## Calculated surface energy and ionisation energy of films that contain indium

The table lists the surface energy and ionisation energy of 10 films that contain indium, calculated with PBE in the unnamed code.

```
crystal             crystal structure    film  surface energy (J/m²)  ionisation energy (eV)
InAgSe2(110)                    I-42d  10.9 Å                    0.3                   5.607
Ga3InSb2As2(11-20)               P3m1   6.4 Å                    0.3                   4.938
GaInSb2(11-20)                    R3m   6.8 Å                    0.4                   4.609
AlInAs2(11-20)                    R3m   6.3 Å                    0.6                   5.161
Sc3InN4(110)                   P4/mmm   9.1 Å                    1.0                   3.931
In2MoO6(001)                 P4_2/mnm  14.4 Å                    1.1                   4.675
InN(10-10)                   wurtzite  12.4 Å                    1.2                   5.134
GaInN2(11-20)                     R3m  10.2 Å                    1.2                   5.277
GaIn3N4(010)                       Cm   5.2 Å                    1.3                   5.219
YScInN3(100)                     Imm2  10.0 Å                    2.0                   3.781
```

No consistent trend connects the surface energy with the ionisation energy in the table. The 5 crystals that contain nitrogen have a mean surface energy of 1.3 J/m². The others average 0.5 J/m².